Volume per atom and density of crystals of three elements

We run rev-vdW-DF2 calculations in VASP 6.6.1 on 10 crystals of three elements and collect their volume per atom and density in the table below.

```
crystal    structure  volume per atom (Å³)  density (g/cm³)
ZrHfCl6        P-31m                 25.89             3.87
MoSnS4          P3m1                 20.41             4.65
Ga5InAs6        P3m1                 24.31             5.20
GeSn3Se4          Cm                 27.13             5.70
Ni2AsI           R3m                 20.01             6.62
Mo4Te3Se5         Pm                 22.43             7.17
MgPb3O4         P4mm                 18.71             7.87
Cu2AgRh      Heusler                 13.61            10.31
CuAg2Ru         P3m1                 14.90            10.60
Hf3NbC4        Pm-3m                 12.06            11.65
```

The table shows a clear tendency. Crystals whose density is higher mostly have a volume per atom that is smaller. Take GeSn3Se4 and MoSnS4. The density of GeSn3Se4 is higher, 5.70 g/cm³ against 4.65 g/cm³, but its volume per atom, 27.13 Å³, is larger than that of MoSnS4, 20.41 Å³. Why is GeSn3Se4 denser than MoSnS4 when its volume per atom is larger? It comes down to mass. The mean atomic mass of GeSn3Se4 is 93.08 u, while that of MoSnS4 is 57.15 u, and density is mass over volume per atom. Of all these crystals, Hf3NbC4 shows the smallest volume per atom at 12.06 Å³, while GeSn3Se4 reaches 27.13 Å³, the largest volume per atom here.